The table below lists the defect formation energy and gap between filled and empty levels of 8 oxygen interstitials, all calculated with r2SCAN in VASP 6.6.1.

| crystal | crystal structure | defect | defect formation energy (eV) | gap between filled and empty levels (eV) |
|---|---|---|---|---|
| LaY3O6 | P3m1 | O interstitial, cell of 31 atoms | 0.545 | 4.32 |
| LiLa2FeO6 | R-3 | O interstitial, cell of 41 atoms | 1.894 | 1.02 |
| CaCl2 | fluorite | O interstitial, cell of 25 atoms | 0.885 | 4.70 |
| AlAs | zinc blende | O interstitial, cell of 33 atoms | -1.550 | 1.65 |
| WO3 | ReO3 type | O interstitial, cell of 33 atoms | 3.431 | 0.00 |
| ZrPdSn | half-Heusler | O interstitial, cell of 25 atoms | -1.236 | 0.30 |
| InCuSe2 | P-4m2 | O interstitial, cell of 33 atoms | -0.080 | 0.08 |
| YScSi2O7 | C2 | O interstitial, cell of 34 atoms | 1.736 | 4.63 |

The O interstitial in CaCl2 has the largest gap between filled and empty levels here, 4.70 eV, while the O interstitial in WO3 has the smallest gap between filled and empty levels, 0.00 eV. For these crystals, the defect formation energy and the gap between filled and empty levels seem to vary independently of each other.

We treat the defects as neutral and take their energies relative to the pure elements, with which the atoms are exchanged.